## Band gap and ionisation energy of films with (010) faces

This memo covers 9 films with (010) faces. Their band gap and ionisation energy come from PBE calculations run in CP2K 2026.2 and are given in the table that follows.

\begin{tabular}{lrrrr}
\hline
crystal & crystal structure & film & band gap (eV) & ionisation energy (eV) \\
\hline
Li2PdO2(010) & Immm & 3.8 Å & 1.2 & 3.864 \\
La2S2O(010) & Pnma & 8.2 Å & 2.2 & 4.354 \\
Cs4RbF5(010) & C2/m & 6.4 Å & 3.7 & 4.675 \\
Pb5TeS4(010) & C2/m & 8.6 Å & 1.3 & 4.720 \\
Al2In3As4P(010) & Cm & 4.2 Å & 1.8 & 5.306 \\
Sr2Ca2H7Br(010) & – & 14 Å, Br at the surface & 3.2 & 6.056 \\
AlGaSe3(010) & Cc & 13.7 Å & 1.4 & 6.061 \\
ScAl2InO6(010) & P2\_1/c & 5.1 Å & 2.2 & 6.116 \\
SiO2(010) & Cc & 13.2 Å & 1.6 & 6.533 \\
\hline
\end{tabular}

There is no clear connection here between band gap and ionisation energy. The ionisation energy spans a range from 3.864 eV for Li2PdO2(010) up to 6.533 eV for SiO2(010).